# Calculated minimum optical phonon frequency, density and mean nearest-neighbour distance of crystals of space group R-3m

Here the calculated minimum optical phonon frequency, density and mean nearest-neighbour distance are shown for 9 crystals of space group R-3m. The values come from SevenNet-0 calculations carried out in SevenNet 0.13.0. Unlike the other columns, the mean atomic mass needs no calculation, since it is fixed by the formula alone.

```
crystal	mean atomic mass (u)	min. optical phonon at Γ (cm⁻¹)	density (g/cm³)	mean nearest-neighbour distance (Å)
CsLaCl4	68.9	41	3.31	2.9751
InAgO2	63.7	71	6.85	2.1355
RbIF2	62.6	51	4.06	2.2764
KIF2	51.0	41	3.48	2.2333
CuRhO2	49.6	97	6.75	1.9061
NaIF2	47.0	-67	3.46	2.1149
YOF	41.3	127	5.07	2.3406
NaCoO2	28.5	134	4.93	2.0490
K4LiF5	25.8	-206	2.48	2.5640
```

The minimum optical phonon frequency ranges from -206 cm⁻¹ for K4LiF5 to 134 cm⁻¹ for NaCoO2. As a general tendency, the minimum optical phonon frequency and the density rise together: crystals whose minimum optical phonon frequency is higher usually have a higher density. One exception is NaCoO2 compared with InAgO2: its minimum optical phonon frequency is higher, 134 cm⁻¹ against 71 cm⁻¹, but its density of 4.93 g/cm³ is lower than the 6.85 g/cm³ of InAgO2. In the series NaIF2 -67 cm⁻¹, KIF2 41 cm⁻¹, RbIF2 51 cm⁻¹, only one element changes, moving down a group of the periodic table, and the minimum optical phonon frequency rises at each step. The 4 crystals that contain oxygen have a mean minimum optical phonon frequency of 107 cm⁻¹, against -28 cm⁻¹ for the rest. In the phonon table, a negative frequency stands for an imaginary one. An imaginary frequency means that the structure is not stable in this form.